Calculated surface energy, mean nearest-neighbour distance, work function and density of states near the Fermi level for films that contain indium

The data set contains 9 films that contain indium. For each, the surface energy, mean nearest-neighbour distance, work function and density of states near the Fermi level were calculated with r2SCAN, using the unnamed code.

```
crystal           crystal structure    film  surface energy (J/m²)  mean nearest-neighbour distance (Å)  work function (eV)  DOS within 0.2 eV of the Fermi level (states/eV per atom)
Ti3In3Ir2(10-10)              P-62m   6.3 Å                  1.944                                2.605               4.309                                                        0.7
In4CuAg(100)                   I422   6.8 Å                  0.525                                2.715               4.224                                                        0.4
InNiAg(100)                    I4mm   7.9 Å                  1.194                                2.597               4.215                                                        0.6
MgIn3(100)                   I4/mmm   6.9 Å                  0.520                                3.181               4.108                                                        0.5
In2Ag(100)                   I4/mcm  10.2 Å                  0.656                                2.849               3.946                                                        0.4
Hf2In5(100)                  P4/mbm  15.3 Å                  1.276                                2.990               3.837                                                        0.7
V2In(100)                    I4/mmm   7.9 Å                  2.248                                2.542               3.565                                                        1.1
La3In(111)               Cu3Au type   5.9 Å                  0.772                                3.325               3.110                                                        1.3
LaInCu2(110)                Heusler   4.8 Å                  0.951                                2.697               2.671                                                        0.6
```

As a tendency, the surface energy is higher for crystals whose density of states near the Fermi level is higher. The tendency does not hold for La3In(111) and Ti3In3Ir2(10-10). Although the density of states near the Fermi level of La3In(111) is higher (1.3 states/eV per atom compared with 0.7 states/eV per atom), its surface energy, 0.772 J/m², is lower than that of Ti3In3Ir2(10-10), 1.944 J/m². Of the crystals listed, 3 contain silver. Their mean density of states near the Fermi level is 0.5 states/eV per atom, against 0.8 states/eV per atom for the remainder.